The effective hole mass, effective electron mass and band gap shown here for 11 crystals that contain phosphorus come from GLLB-SC calculations run in GPAW. Before these calculations, all structures had been relaxed with PBEsol. The mean atomic mass isn't a calculated result. It follows directly from the formula.

| crystal | hole mass (mₑ) | mean atomic mass (u) | electron mass (mₑ) | band gap (eV) |
|---|---|---|---|---|
| B6PN5 (R3) | 1.185 | 13.8 | 0.425 | 5.507 |
| B3AsP2 (I-4m2) | 0.269 | 28.2 | 0.328 | 1.588 |
| Zn3P2O8 (P2_1/c) | 2.426 | 29.7 | 0.466 | 6.431 |
| B6SbAsP4 (C222) | 0.273 | 32.1 | 0.343 | 1.163 |
| Ca3P2 (P-3m1) | 0.560 | 36.4 | 0.603 | 2.194 |
| ZnSiP2 (I-42d) | 0.296 | 38.9 | 0.364 | 2.203 |
| GaBSbP (P3m1) | 0.240 | 58.3 | 0.306 | 1.053 |
| Ga2AsP (P3m1) | 0.205 | 61.3 | 0.176 | 1.594 |
| Ru3OsP8 (C2/m) | 0.311 | 61.8 | 0.623 | 0.842 |
| GaIn2P3 (P3m1) | 0.203 | 65.4 | 0.110 | 1.318 |
| Ga4SbAsP2 (Cm) | 0.172 | 67.2 | 0.087 | 0.469 |

Among these, Zn3P2O8 has the largest effective hole mass (2.426 mₑ) and Ga4SbAsP2 has the smallest effective hole mass (0.172 mₑ). There is a general tendency here: the effective hole mass is mostly larger where the effective electron mass is larger. Not every pair fits. The effective electron mass of Ru3OsP8 is larger than that of B6PN5 (0.623 mₑ against 0.425 mₑ), and still the effective hole mass of Ru3OsP8 is smaller (0.311 mₑ against 1.185 mₑ).